**Selenium-doped crystals and their distance to the site's neighbours, change in volume per atom and substitution energy**

The following table holds calculated distance to the site's neighbours, change in volume per atom and substitution energy for 16 selenium-doped crystals. SevenNet 0.13.0 was used with SevenNet-l3i5 for all of them.

| crystal | crystal structure | defect | mean distance to neighbours (Å) | change in volume (%) | substitution energy (eV) |
|---|---|---|---|---|---|
| MgTi2O5 | Cmcm | Se-doped, cell of 48 atoms | 2.50 | 2.8 | 5.655 |
| YGaO3 | Pnma | Se-doped, cell of 40 atoms | 2.51 | 4.2 | 5.129 |
| ZrHfN2 | P4/mmm | Se-doped, cell of 32 atoms | 2.50 | 3.9 | 3.773 |
| Ti2AlN | P6_3/mmc | Se-doped, cell of 32 atoms | 2.38 | 4.8 | 3.500 |
| Y3BiO3 | C2/m | Se-doped, cell of 28 atoms | 2.79 | 3.4 | 3.135 |
| GeN2 | Pa-3 | Se-doped, cell of 24 atoms | 1.83 | 8.2 | 3.064 |
| La6In2CO | P4/mmm | Se-doped, cell of 40 atoms | 2.89 | 3.6 | 2.948 |
| CsCl | CsCl type | Se-doped, cell of 32 atoms | 3.72 | 1.1 | 2.867 |
| Cu2PS4 | I-42m | Se-doped, cell of 56 atoms | 2.27 | 0.5 | 2.195 |
| InAlN2 | R3m | Se-doped, cell of 28 atoms | 2.47 | 4.8 | 1.873 |
| CuAsS | Pnma | Se-doped, cell of 24 atoms | 2.43 | 1.4 | 0.127 |
| BaMn2P2 | I4/mmm | Se-doped, cell of 25 atoms | 2.40 | 0.6 | 0.050 |
| Cd3HgTe4 | R3m | Se-doped, cell of 32 atoms | 2.74 | -1.1 | -0.196 |
| Cd5Te4S | R3m | Se-doped, cell of 30 atoms | 2.71 | -1.3 | -0.285 |
| BaPtP | P2_13 | Se-doped, cell of 24 atoms | 2.83 | 2.5 | -0.320 |
| Ga3In3As2P4 | P3m1 | Se-doped, cell of 36 atoms | 2.72 | 0.3 | -0.602 |

- The substitution energy and the change in volume per atom tend to rise together. There may be exceptions.
- Compare Se-doped MgTi2O5 with Se-doped InAlN2. Se-doped MgTi2O5 has a substitution energy of 5.655 eV, Se-doped InAlN2 one of 1.873 eV. Still, Se-doped MgTi2O5 has a smaller change in volume per atom, with 2.8 % against 4.8 %.
- The mean substitution energy is 4.217 eV for the 4 crystals that contain oxygen. It is 1.337 eV for the others.
- The substitution energy ranges from -0.602 eV for Se-doped Ga3In3As2P4 to 5.655 eV for Se-doped MgTi2O5.